# Crystals that contain barium: calculated Debye temperature, longitudinal speed of sound, bulk modulus and volume per atom

What follows is a table of 12 crystals that contain barium with their Debye temperature, longitudinal speed of sound, bulk modulus and volume per atom. None of the values is measured. All were calculated at the MACE-MPA-0 level using MACE 0.3.16.

\begin{tabular}{lrrrrr}
\hline
crystal & structure & elastic Debye temperature (K) & longitudinal speed of sound (km/s) & bulk modulus (GPa) & volume per atom (Å³) \\
\hline
BaSr2Nb3O9 & P-3m1 & 490.20 & 6.69 & 165 & 13.8 \\
Ba2HfTiO6 & P4/mmm & 512.85 & 6.45 & 163 & 14.0 \\
Ba2ZrSnO6 & P4/mmm & 481.79 & 6.23 & 141 & 15.0 \\
BaSrHf2O6 & Pmm2 & 478.85 & 6.11 & 160 & 14.5 \\
PaBa2YO6 & Fm-3m & 385.95 & 5.49 & 118 & 17.5 \\
Ba2CrSi2O8 & P4bm & 377.37 & 5.40 & 82 & 15.0 \\
Ba2FeBiO6 & Fm-3m & 402.25 & 5.30 & 116 & 14.8 \\
BaSrAl7Ga & Cm & 334.74 & 5.11 & 54 & 22.7 \\
Ba2SrSi6 & C2/m & 314.41 & 4.92 & 55 & 24.8 \\
Ba3Al3SiGe2 & R32 & 281.09 & 4.27 & 40 & 28.1 \\
Ba2SrPbO & P4/mmm & 205.95 & 3.38 & 38 & 32.1 \\
BaPbO2 & R-3m & 133.69 & 2.80 & 39 & 24.6 \\
\hline
\end{tabular}

The Debye temperature spans from 133.69 K for BaPbO2 up to 512.85 K for Ba2HfTiO6. If we compare the Debye temperature with the longitudinal speed of sound, we find that the two rise together for the most part. One exception is Ba2HfTiO6 compared with BaSr2Nb3O9. Although the Debye temperature of Ba2HfTiO6 is higher, at 512.85 K against 490.20 K, its longitudinal speed of sound of 6.45 km/s is lower than the 6.69 km/s of BaSr2Nb3O9.